The table lists the volume per atom and lattice parameter c of 7 crystals of space group R3m that contain selenium, calculated with optB88-vdW in VASP. Unlike the other columns, the mean atomic mass follows directly from the formula.

| crystal | volume per atom (Å³) | c (Å) | mean atomic mass (u) |
|---|---|---|---|
| CoPtSeO | 14.22 | 20.06 | 87 |
| ScZnAsSe | 26.09 | 20.82 | 66 |
| ZnTlAsSe | 27.87 | 20.87 | 106 |
| Ga2TeSe | 28.32 | 24.71 | 87 |
| Al2TeSe | 28.60 | 25.30 | 65 |
| ZnBiAsSe | 29.94 | 24.95 | 107 |
| In2TeSe | 33.56 | 25.88 | 109 |

Where the volume per atom is larger, the lattice parameter c is mostly larger as well. Compare ZnBiAsSe and Al2TeSe: the volume per atom is 29.94 Å³ against 28.60 Å³, the lattice parameter c 24.95 Å against 25.30 Å, so ZnBiAsSe combines a larger volume per atom with a lattice parameter c that is smaller. In2TeSe has the largest lattice parameter c in the table (25.88 Å), and CoPtSeO has the smallest (20.06 Å). The lattice parameter c shows no steady direction in the series Al2TeSe 25.30 Å, Ga2TeSe 24.71 Å, In2TeSe 25.88 Å, where one element moves down a group. Averaged over the 3 crystals that contain tellurium, the lattice parameter c is 25.30 Å. The remaining crystals average 21.68 Å.